# Results for the band gaps of crystals that contain boron

For 10 crystals that contain boron, the band gaps were computed at the LDA level with GPAW. The values are given in the table. The crystal structures had been relaxed with rev-vdW-DF2 before these calculations. Unlike the other columns, the mean atomic mass was derived from the formula rather than calculated. The calculations did not show that all of the crystals can be prepared. Some of them exist only on paper.

```
crystal    structure  mean atomic mass (u)  band gap (eV)
InB7N8          Amm2                  18.9            0.3
B2SbN          P-6m2                  39.3            0.0
AlB2N3      P6_3/mmc                  15.1            2.2
B3SbN2          P31m                  30.4            0.8
BSbN2           Pmmn                  40.1            0.0
Ga2B2PN3        Pmm2                  29.3            0.0
AlB4PN4           Cm                  15.7            0.4
Al2B2SbN3       Pmm2                  29.9            0.0
AlBN2           Cmm2                  16.5            2.3
InBP2          P-6m2                  46.9            0.0
```

A higher mean atomic mass was, as a rule, accompanied by a smaller band gap. One deviation concerned B3SbN2 and InB7N8. Although B3SbN2 had the higher mean atomic mass, with 30.4 u against 18.9 u, its band gap (0.8 eV) was larger than that of InB7N8 (0.3 eV). The 4 crystals that contain aluminium had a mean band gap of 1.2 eV, compared with 0.2 eV for the others.